Density of states near the Fermi level and defect formation energy of point defects in crystals that contain gallium

We calculated the density of states near the Fermi level and defect formation energy of 9 point defects in crystals that contain gallium with PBE, using VASP 6.6.1, and the results are collected in the table.

| crystal | crystal structure | defect | DOS within 0.4 eV of the Fermi level (states/eV per atom) | defect formation energy (eV) |
|---|---|---|---|---|
| GaPt | P2_13 | Ga-on-Pt antisite, cell of 32 atoms | 0.207 | 0.30 |
| Li2Zn2GaSb | Pm | Sb-on-Zn antisite (site 5 of 6), cell of 36 atoms | 0.189 | 0.72 |
| GaPt6Sn | P4/mmm | Pt vacancy (next to 8 Pt and 4 Sn), cell of 31 atoms | 0.485 | 0.82 |
| Ga4P3N | P-43m | N vacancy, cell of 31 atoms | 0.122 | 2.00 |
| GaB5PN5 | P3m1 | P vacancy, cell of 47 atoms | 0.072 | 2.03 |
| GaInAsN | R3m | In-on-As antisite, cell of 28 atoms | 0.166 | 2.17 |
| CaGa2 | P6_3/mmc | C interstitial, cell of 25 atoms | 0.314 | 2.18 |
| Nb2GaC | P6_3/mmc | Ga vacancy, cell of 31 atoms | 0.454 | 2.62 |
| AlGa2Sb2P | P3m1 | Sb vacancy (next to 3 Al and 1 Ga), cell of 23 atoms | 0.179 | 2.84 |

The highest density of states near the Fermi level in the table belongs to the Pt vacancy in GaPt6Sn, at 0.485 states/eV per atom, and the lowest to the P vacancy in GaB5PN5, at 0.072 states/eV per atom. The defect formation energy and the density of states near the Fermi level do not appear to be connected in any evident way here. Among the crystals, 3 contain nitrogen. Their mean density of states near the Fermi level is 0.120 states/eV per atom, whereas that of the others is 0.305 states/eV per atom. All defects here are neutral. Their energies are given for atoms exchanged with the pure elements.